Computed effective hole mass, mean nearest-neighbour distance and minimum direct gap for crystals that contain aluminium

For 11 crystals that contain aluminium, I calculated the effective hole mass, mean nearest-neighbour distance and minimum direct gap with PBEsol as implemented in VASP 6.6.1. The results are collected in the following table.

```
crystal,structure,hole mass (mₑ),mean nearest-neighbour distance (Å),minimum direct gap (eV)
Al2Ga5InAs8,Cm,0.10,2.461,0.3
GaAlSb2,I-42d,0.10,2.655,0.7
AlGa3In4N8,P-4,0.20,1.992,0.6
Al4SbAsP2,Cm,0.25,2.418,0.8
Al5BiP4,I-4,0.32,2.404,1.4
Al7As2P3N2,Cm,0.47,2.172,0.8
AlGaCdS4,I-4,0.50,2.303,2.4
Al2GaBN4,I-4,0.62,1.726,3.0
Al2Au2SeS3,C2,0.63,2.312,1.9
LuSc2AlO6,P-6m2,1.14,2.007,3.5
Al2GaBiO6,Pm,2.52,1.889,2.7
```

Looking at the effective hole masses and minimum direct gaps together, a larger effective hole mass is mostly accompanied by a larger minimum direct gap. The tendency does not hold for AlGa3In4N8 and GaAlSb2. The effective hole mass of AlGa3In4N8 is larger (0.20 mₑ, against 0.10 mₑ for GaAlSb2). Its minimum direct gap is smaller (0.6 eV, against 0.7 eV). Of the crystals in the table, 3 contain arsenic. Their mean minimum direct gap is 0.6 eV, while that of the others is 2.0 eV. In this set, the minimum direct gap is largest for LuSc2AlO6 and smallest for Al2Ga5InAs8.